Properties of crystals of space group I4/mmm: density, Fermi velocity and volume per atom

Calculations with revTPSS in VASP supplied the density, Fermi velocity and volume per atom shown below for 10 crystals of space group I4/mmm.

```
crystal  density (g/cm³)  mean Fermi velocity (×10⁵ m/s)  volume per atom (Å³)
CaGe2               4.76                           8.680                21.551
Zr2Au              10.14                           4.278                20.711
Hf2Au              15.48                           4.981                19.813
Zr2Cu               7.22                           4.123                18.853
NbMo2               9.69                           7.790                16.275
NbW2               15.72                           8.116                16.220
NbSi2               5.68                           6.879                14.532
TiSi2               4.16                           4.622                13.852
Cu3Pt              12.98                           7.379                12.335
NiCu3               9.42                           5.543                10.988
```

The density ranges from 4.16 g/cm³ for TiSi2 to 15.72 g/cm³ for NbW2. Sorting the crystals by Fermi velocity leaves the density without any clear pattern.